The table below gives the distance to the site's neighbours, change in volume per atom and density of states near the Fermi level of 7 point defects in crystals that contain tin. I calculated all values with PBEsol in VASP 6.6.1.

| crystal | crystal structure | defect | mean distance to neighbours (Å) | change in volume (%) | DOS within 0.4 eV of the Fermi level (states/eV per atom) |
|---|---|---|---|---|---|
| SiGeSn2 | R-3m | 12.5% Ga | 2.5727 | −0.369 | 0.14 |
| Cu3Sn | P6_3/mmc | 16.7% Pb | 2.7901 | 1.219 | 0.26 |
| Pt2Sn3 | P6_3/mmc | 5.56% Bi | 2.9389 | 0.776 | 0.33 |
| Ge3Sn | P-4m2 | 16.7% Al | 2.5052 | 0.564 | 0.34 |
| Au3Sn2Sb4 | P-3m1 | 6.25% Ga | 2.7986 | −1.007 | 0.36 |
| Si3Ge2Sn5 | R3m | 20% Tl | 3.0075 | −2.629 | 0.37 |
| K2Mg5Sn3 | I4/mmm | 20% Au | 3.1515 | −1.863 | 0.40 |

A higher density of states near the Fermi level usually goes with a smaller change in volume per atom in this table. The tendency does not hold for Pt2Sn3 with 5.56% Bi and SiGeSn2 with 12.5% Ga. The density of states near the Fermi level is 0.33 states/eV per atom for Pt2Sn3 with 5.56% Bi and 0.14 states/eV per atom for SiGeSn2 with 12.5% Ga, so it is higher for Pt2Sn3 with 5.56% Bi, whereas the change in volume per atom of Pt2Sn3 with 5.56% Bi (0.776 %) is larger than that of SiGeSn2 with 12.5% Ga (−0.369 %). The change in volume per atom is largest for Cu3Sn with 16.7% Pb and smallest for Si3Ge2Sn5 with 20% Tl, with values of 1.219 % and −2.629 %.